# Computed Fermi velocity and shear modulus of crystals that contain ruthenium

For 9 crystals that contain ruthenium, the Fermi velocity and shear modulus given here were computed with r2SCAN, using VASP.

| crystal | structure | mean Fermi velocity (×10⁵ m/s) | shear modulus (GPa) |
|---|---|---|---|
| Pt3Ru | Cu3Au type | 3.45 | 111 |
| AlRu | CsCl type | 5.81 | 118 |
| VRu3 | Cu3Au type | 4.60 | 145 |
| TaRu3 | Cu3Au type | 5.07 | 137 |
| GaRu3 | Cu3Au type | 2.87 | 50 |
| Al2NiRu | Heusler | 4.41 | 100 |
| TiAlRu2 | Heusler | 3.44 | 101 |
| MnRu2Sn | Heusler | 3.10 | 103 |
| VRu | Imma | 3.78 | 119 |

There is a broad tendency for the shear modulus to follow the Fermi velocity, so that a higher Fermi velocity mostly comes with a higher shear modulus. Among the crystals that break the pattern are AlRu and VRu3, where a higher Fermi velocity for AlRu (5.81 ×10⁵ m/s against 4.60 ×10⁵ m/s) goes with a lower shear modulus (118 GPa against 145 GPa). Al2NiRu and Pt3Ru likewise run against the tendency, since Al2NiRu combines the higher Fermi velocity of the two, 4.41 ×10⁵ m/s versus 3.45 ×10⁵ m/s, with a shear modulus of 100 GPa that is lower than the 111 GPa found for Pt3Ru.